## Band gap and effective hole mass in crystals of space group Amm2

The values in the following table are the band gap and effective hole mass of 11 crystals of space group Amm2. I obtained them from LDA calculations carried out in GPAW 26.7.0. Before these calculations I relaxed the crystal structures with a different method, PBE.

```
crystal	band gap (eV)	hole mass (mₑ)
Sc2Ga3InN6	0.50	0.676
Sc2Al3InN6	0.52	0.587
MgZn2CdO4	0.64	0.473
Sc3BiSe2O4	0.82	0.614
GeSnO3	0.88	1.747
TaSbO5	0.93	2.001
Cs2Sn2Br3Cl3	0.98	0.154
ScBi3Se2O4	1.09	0.692
TaPb2BiO6	1.70	0.680
Cs2Pb2Br3Cl3	1.82	0.253
TiGeO3	2.04	0.752
```

I find the largest effective hole mass for TaSbO5 and the smallest for Cs2Sn2Br3Cl3, at 2.001 mₑ and 0.154 mₑ respectively. The band gap does not follow the effective hole mass in any clear way here.

Compare Sc2Ga3InN6 and TaPb2BiO6: similar effective hole mass, 0.676 mₑ and 0.680 mₑ, but distinctly different band gap, 0.50 eV and 1.70 eV. A mean effective hole mass of 0.994 mₑ for the 7 crystals that contain oxygen stands against a mean of 0.417 mₑ for all others.